The table lists 9 crystals that contain nickel with their net spin moment per atom and elastic constant C11. All values were calculated with PBEsol in the unnamed code.

| crystal | structure | net moment per atom (μB) | C11 (GPa) |
|---|---|---|---|
| Ni2Ru2SiGe | P4mm | 0.233 | 239 |
| MnNiC2O6 | R-3 | 0.300 | 253 |
| NiCu2Ru | I4/mmm | 0.449 | 263 |
| Ni7Cu | Fm-3m | 0.485 | 295 |
| NiO | R-3m | 0.000 | 323 |
| FeNi | P4/mmm | 1.575 | 390 |
| FeCo4Ni4 | I4/mmm | 1.290 | 413 |
| Mn6AlNiC2 | P4/mmm | 0.965 | 451 |
| Ni2Rh7 | P-31m | 0.039 | 498 |

Knowing the elastic constant C11 of a crystal here does not help to guess its net spin moment per atom.